Longitudinal speed of sound and density across crystals that contain oxygen

The longitudinal speed of sound and density below were calculated for 11 crystals that contain oxygen with SevenNet-0, using SevenNet 0.13.0.

| crystal | structure | longitudinal speed of sound (km/s) | density (g/cm³) |
|---|---|---|---|
| K2NbVO6 | P4/mmm | 8.492 | 4.23 |
| Sc2Al2SiO8 | C2/m | 8.175 | 3.68 |
| NaLaTi2O6 | Fm-3m | 7.797 | 4.94 |
| BaSr2Ti3O9 | P-3m1 | 7.465 | 5.29 |
| WTeO6 | P4/mmm | 7.436 | 5.97 |
| Mg3ZnS2O2 | Cmmm | 7.152 | 3.45 |
| Sr3TiRu2O9 | Cmmm | 6.459 | 5.83 |
| Mg2HfGeO6 | R3 | 6.357 | 6.02 |
| CaSn2PbO6 | P4/mmm | 6.065 | 7.03 |
| TaGaO4 | Cmc2_1 | 5.120 | 6.71 |
| NaBiO2 | R-3m | 3.791 | 7.04 |

Where the density is higher, the longitudinal speed of sound is usually lower. One exception is NaLaTi2O6 compared with Mg3ZnS2O2: a higher density (4.94 g/cm³ against 3.45 g/cm³), but a higher longitudinal speed of sound (7.797 km/s against 7.152 km/s). With 7.03 g/cm³ and 7.04 g/cm³, CaSn2PbO6 and NaBiO2 are close in density, while their longitudinal speed of sound is clearly apart (6.065 km/s and 3.791 km/s).